Minimum optical phonon frequency and mean nearest-neighbour distance of crystals that contain phosphorus

Here we compare 12 crystals that contain phosphorus by their minimum optical phonon frequency and mean nearest-neighbour distance. All values come from calculations with PET-MAD-S 1.6 in UPET 0.3.1.

```
crystal	min. optical phonon at Γ (cm⁻¹)	mean nearest-neighbour distance (Å)
Hf2Pb2P3Cl3 (P-6m2)	-78.0	2.72
NaPTeSe (R3m)	-85.2	2.78
Al3PN4 (P3m1)	-363.4	1.86
Sn3P4 (P6_3/m)	-92.3	2.51
SiPbP2 (I-42d)	42.2	2.43
ScP2S4Br (P4/mmm)	-195.0	2.40
CaNi2P2 (I4/mmm)	122.3	2.41
Mo2SbP (P-6m2)	163.9	2.53
HfGaP2F (P-6m2)	43.6	2.32
In3As2P (Imm2)	55.5	2.59
GaIn2Sb2P (C2/m)	-162.3	2.63
Ta4NbP5 (P-6m2)	75.3	2.53
```

The lowest minimum optical phonon frequency belongs to Al3PN4 (−363.4 cm⁻¹), the highest minimum optical phonon frequency to Mo2SbP (163.9 cm⁻¹). The mean nearest-neighbour distance does not follow the minimum optical phonon frequency in any clear way here.

A negative value among the phonon frequencies signals an imaginary frequency. It follows that this form of the structure is not stable.